These are calculated values, not measured ones: distance to the site's neighbours, change in volume per atom and maximum gap near the Fermi level for 12 hydrogen-doped crystals, computed with PBE using the unnamed plane-wave code.

| crystal | crystal structure | defect | mean distance to neighbours (Å) | change in volume (%) | max. gap near the Fermi level (eV) |
|---|---|---|---|---|---|
| Ga2O3 | Ia-3 | H-doped, cell of 40 atoms | 2.1436 | 1.63 | 2.37 |
| InGaZnO4 | R3m | H-doped, cell of 28 atoms | 2.2459 | 1.37 | 1.73 |
| Mg3ZnO4 | R-3m | H-doped, cell of 72 atoms | 2.2448 | 1.27 | 3.15 |
| Al2O3 | R-3c | H-doped, cell of 40 atoms | 1.9934 | 1.02 | 5.19 |
| MgZn7O8 | Pm | H-doped, cell of 32 atoms | 2.0933 | 0.92 | 1.50 |
| Hf2TiSnO8 | P2 | H-doped, cell of 48 atoms | 2.1839 | 0.50 | 3.17 |
| Sr2ZrHfO6 | I4/m | H-doped, cell of 30 atoms | 2.1625 | 0.44 | 3.92 |
| BaTiO3 | Cmm2 | H-doped, +2.4% biaxial strain in the (110) plane, cell of 30 atoms | 2.1873 | 0.32 | 2.27 |
| YTaO4 | P2_1 | H-doped, cell of 24 atoms | 2.1240 | 0.18 | 3.15 |
| LiF | rock salt | H-doped, cell of 54 atoms | 2.0398 | -0.02 | 6.85 |
| Cs3AlF6 | Fm-3m | H-doped, cell of 40 atoms | 1.7404 | -0.07 | 4.55 |
| Cu2O | Pn-3m | H-doped, cell of 24 atoms | 1.6356 | -3.56 | 0.73 |

The distance to the site's neighbours does not follow the maximum gap near the Fermi level in any clear way across these crystals. The maximum gap near the Fermi level ranges from 0.73 eV for H-doped Cu2O up to 6.85 eV for H-doped LiF.